### Calculated mean nearest-neighbour distance and formation energy of crystals of space group C2/m that contain antimony

PBE calculations in VASP gave the mean nearest-neighbour distance and formation energy listed here for 6 crystals of space group C2/m that contain antimony. The mean atomic mass follows directly from the formula.

```
crystal     mean nearest-neighbour distance (Å)  formation energy (eV/atom)  mean atomic mass (u)
Ga2Ni3Sb2                                  2.44                      −0.238                  79.9
Ga2Pd3Sb2                                  2.57                      −0.414                 100.3
Ca4NbSbS8                                  2.57                      −1.271                  45.1
Ga2Pt3Sb2                                  2.59                      −0.491                 138.3
AlIn2Sb2P                                  2.67                       0.029                  88.5
CaHfAu8Sb4                                 2.79                      −0.183                 163.0
```

The mean atomic mass mostly rises with the mean nearest-neighbour distance: a larger mean nearest-neighbour distance tends to come with a higher mean atomic mass. Compare Ca4NbSbS8 and Ga2Ni3Sb2: the mean nearest-neighbour distance is 2.57 Å against 2.44 Å, so larger for Ca4NbSbS8, but the mean atomic mass of Ca4NbSbS8, 45.1 u, is lower than the 79.9 u of Ga2Ni3Sb2. For Ga2Ni3Sb2 2.44 Å, Ga2Pd3Sb2 2.57 Å, Ga2Pt3Sb2 2.59 Å, where only one element changes down its group, the mean nearest-neighbour distance climbs at each step. The mean nearest-neighbour distance ranges from 2.44 Å for Ga2Ni3Sb2 to 2.79 Å for CaHfAu8Sb4.